Below are density, mean nearest-neighbour distance and maximum zone-centre phonon frequency without LO shift of 9 crystals that contain tantalum. The values come from MACE-MPA-0 calculations run in MACE.

```
crystal     structure  density (g/cm³)  mean nearest-neighbour distance (Å)  max. phonon at Γ, no LO shift (cm⁻¹)
Sc3TaO7        C222_1              5.4                                 2.03                                921.24
Ta2Pb4O9        P-3m1              9.0                                 2.15                                792.83
TaPb2BiO6        Pmm2              8.4                                 2.10                                790.91
Hf2Ta3NbC6         Pm             12.7                                 2.25                                662.09
CaTa2PbO6       I-42m              8.9                                 2.16                                629.49
ZrTa8AlC6       P-6m2             13.0                                 2.29                                628.37
Ba2TaOsO6      P4/mmm              8.9                                 2.19                                587.15
Ta2Ru2CN3        P3m1             11.3                                 2.03                                544.91
Zr2Ta3N5         R-3m             11.6                                 2.24                                491.94
```

In most pairs of crystals, the one with the larger mean nearest-neighbour distance also has the higher density. CaTa2PbO6 and Ta2Ru2CN3 break the pattern. Mean nearest-neighbour distance: 2.16 Å for CaTa2PbO6, 2.03 Å for Ta2Ru2CN3. Density: 8.9 g/cm³ for CaTa2PbO6, 11.3 g/cm³ for Ta2Ru2CN3, so the density of CaTa2PbO6 is lower.